We ran vdW-DF-cx calculations in SIESTA 5.4.2 for 18 crystals that contain sulfur and report their Poisson's ratio, shear modulus and formation energy in the following table.

```
crystal,structure,Poisson's ratio,shear modulus (GPa),formation energy (eV/atom)
WS2,R3m,0.203,46,-1.03
CdHgSeS,P3m1,0.408,12,-0.49
CdSn2Se2S,P3m1,0.311,27,-0.59
Cd2HgSeS2,P3m1,0.391,13,-0.53
Sn2PbSe2S,P3m1,0.266,31,-0.62
WS2,Pa-3,0.336,60,-0.39
MgZn4Se2S3,R3m,0.334,23,-0.87
CaAl2S4,spinel,0.417,13,-1.56
GaInS2,P-6m2,0.262,20,-0.74
MgHgS2,R3m,0.392,13,-0.96
Sc2GaInS6,R3,0.353,27,-1.48
WS2,P6_3/mmc,0.195,48,-1.03
HfS2,CdI2 type,0.203,29,-1.79
ZnPbSeS,R3m,0.333,27,-0.64
GePbSeS,R3m,0.250,34,-0.54
LiBiSO,P4/nmm,0.260,41,-1.26
Sb2S3,R-3m,0.223,27,-0.41
Cu2ZnSnS4,I-42m,0.335,28,-0.59
```

Of all entries, WS2 (Pa-3) has the highest shear modulus (60 GPa), while CdHgSeS has the lowest (12 GPa). As a rule, the shear modulus tends to be lower where the Poisson's ratio is higher. An example that does not fit is WS2 (Pa-3), whose Poisson's ratio (0.336) is higher than that of Sb2S3 (0.223), although its shear modulus (60 GPa) is higher than that of Sb2S3 (27 GPa). WS2 (Pa-3) and ZnPbSeS have nearly the same Poisson's ratio (0.336 and 0.333), but clearly different shear modulus: 60 GPa against 27 GPa.

Not every crystal here is known to be makeable. Calculations of this kind cannot show that, and some of these crystals exist only on paper.